### Calculated lattice parameter a and density of crystals of the Cu3Au type

Using VASP 6.6.1 at the PBE level, we have calculated the lattice parameter a and density of 11 crystals of the Cu3Au type. The results are collected in the table below. The mean atomic mass is not a calculated quantity but follows directly from the chemical formula.

```
crystal,a (Å),density (g/cm³),mean atomic mass (u)
SrFe3,4.10,6.1,63.79
HfIr3,3.96,20.1,188.79
InPt3,4.05,17.5,175.01
Y3Ir,4.60,7.9,114.73
BiTe3,4.90,8.4,147.94
Si3Te,4.24,4.6,52.96
W3Sn,4.09,16.3,167.56
HfSi3,3.97,7.0,65.69
CoSn3,4.46,7.8,103.77
CsV3,4.14,6.7,71.43
TaSi3,3.89,7.5,66.30
```

BiTe3 shows the largest lattice parameter a of the set (4.90 Å). At the other end lies TaSi3, with 3.89 Å. Comparison of the lattice parameter a with the density reveals no consistent trend across these crystals. The lattice parameter a of HfIr3 (3.96 Å) is very close to that of HfSi3 (3.97 Å), whereas their densities are distinctly different, at 20.1 g/cm³ and 7.0 g/cm³ respectively.